# Point defects in crystals that contain aluminium and their maximum gap near the Fermi level and maximum atomic spin moment

The maximum gap near the Fermi level and maximum atomic spin moment shown here for 12 point defects in crystals that contain aluminium were not measured but calculated, with PBEsol as implemented in Quantum ESPRESSO.

| crystal | crystal structure | defect | max. gap near the Fermi level (eV) | max. spin moment of an atom (μB) |
|---|---|---|---|---|
| Al2O3 | R-3c | Cu-doped, cell of 40 atoms | 4.427 | 0.939 |
| AlTlF4 | P4/mmm | 12.5% O | 2.729 | 0.616 |
| Al3AsP2 | C222 | Ti-doped, cell of 24 atoms | 1.074 | 0.634 |
| AlGaF6 | P4/mmm | Al vacancy, cell of 31 atoms | 5.131 | 0.403 |
| Al3GaIn2N6 | Cm | Al vacancy (site 2 of 3), cell of 35 atoms | 0.976 | 0.439 |
| Al5GaN6 | P31m | 16.7% C | 3.272 | 0.337 |
| GaAlN2 | R3m | Pb-doped, cell of 28 atoms | 1.505 | 0.144 |
| AlGaO3 | C2/m | 16.7% Ti | 3.410 | 0.621 |
| MgAlGaO4 | Imma | Cu-doped, cell of 28 atoms | 2.505 | 0.598 |
| ScAlGa2O6 | R3 | Sc vacancy, cell of 39 atoms | 3.264 | 0.411 |
| GaAl3N4 | P-43m | 6.25% C | 2.533 | 0.292 |
| AlN | rock salt | Fe-doped, cell of 32 atoms | 1.365 | 0.842 |

- The largest maximum gap near the Fermi level in the table was found for the Al vacancy in AlGaF6 (5.131 eV), the smallest for the Al vacancy in Al3GaIn2N6 (0.976 eV).
- The maximum atomic spin moment did not follow the maximum gap near the Fermi level in any recognizable way among these crystals.
- Separating the 5 crystals that contain nitrogen from the others gave a mean maximum gap near the Fermi level of 1.930 eV for the former and 3.220 eV for the latter.